Below are the mean nearest-neighbour distance and maximum zone-centre phonon frequency without LO shift of 19 crystals of space group F-43m, each calculated with PET-OMat-S using UPET.

| crystal | mean nearest-neighbour distance (Å) | max. phonon at Γ, no LO shift (cm⁻¹) |
|---|---|---|
| AuHg2Bi | 3.1714 | 63.9 |
| CdAg2Pb | 3.0737 | 93.8 |
| InAuPdSb | 3.0074 | 106.9 |
| CuAgPdSn | 2.7906 | 153.1 |
| Ni2CuSn | 2.5907 | 218.2 |
| InCu4Bi | 2.7384 | 226.2 |
| Co5CuTe8 | 2.5049 | 234.1 |
| CsRbIn2Cl6 | 2.8805 | 247.1 |
| GdMgFe4 | 2.6522 | 252.4 |
| CoW2Si | 2.6273 | 256.3 |
| CsRbSnCl6 | 2.7596 | 282.1 |
| TiTaAlMo | 2.7777 | 316.7 |
| Ni4GeS8 | 2.2873 | 321.9 |
| LiLu4InS8 | 2.5501 | 324.9 |
| Li2AlAg | 2.7308 | 383.5 |
| ZnBe4Ag | 2.3531 | 702.6 |
| SrCaHfBiO6 | 2.2558 | 786.0 |
| CaNbCrPbO6 | 2.1565 | 827.4 |
| NaLaTaFeO6 | 2.1113 | 839.0 |

I find the highest maximum zone-centre phonon frequency without LO shift for NaLaTaFeO6 (839.0 cm⁻¹) and the lowest for AuHg2Bi (63.9 cm⁻¹). On the whole, a higher maximum zone-centre phonon frequency without LO shift mostly comes with a smaller mean nearest-neighbour distance here.

TiTaAlMo and Ni2CuSn do not fit the tendency. With 316.7 cm⁻¹ against 218.2 cm⁻¹, TiTaAlMo has the higher maximum zone-centre phonon frequency without LO shift, while its mean nearest-neighbour distance of 2.7777 Å is larger than the 2.5907 Å of Ni2CuSn. The crystals that contain oxygen, 3 in number, average 817.5 cm⁻¹ in maximum zone-centre phonon frequency without LO shift, while the rest average 261.5 cm⁻¹.